# Effective electron mass and effective hole mass in a set of crystals that contain nitrogen

This table presents the effective electron mass and effective hole mass of 6 crystals that contain nitrogen. The values were computed with PBEsol using VASP 6.6.1.

```
crystal             electron mass (mₑ)  hole mass (mₑ)
AlGa9In2N12 (P31m)               0.152             0.4
Li6NCl3 (P-3m1)                  0.463             1.1
Ga5B2N7 (R3m)                    0.258             0.5
Y2ScAlIn4N8 (P3m1)               0.164             0.6
KNa2N9 (C2/m)                    1.221             2.3
Ba2SiGeN4 (I-4)                  1.300             1.0
```

A larger effective electron mass is usually accompanied by a larger effective hole mass in this table. An exception is Ga5B2N7 compared with Y2ScAlIn4N8. Its effective electron mass is larger: 0.258 mₑ versus 0.164 mₑ. Its effective hole mass is smaller: 0.5 mₑ versus 0.6 mₑ. The effective electron mass is largest for Ba2SiGeN4, with 1.300 mₑ, and smallest for AlGa9In2N12, with 0.152 mₑ.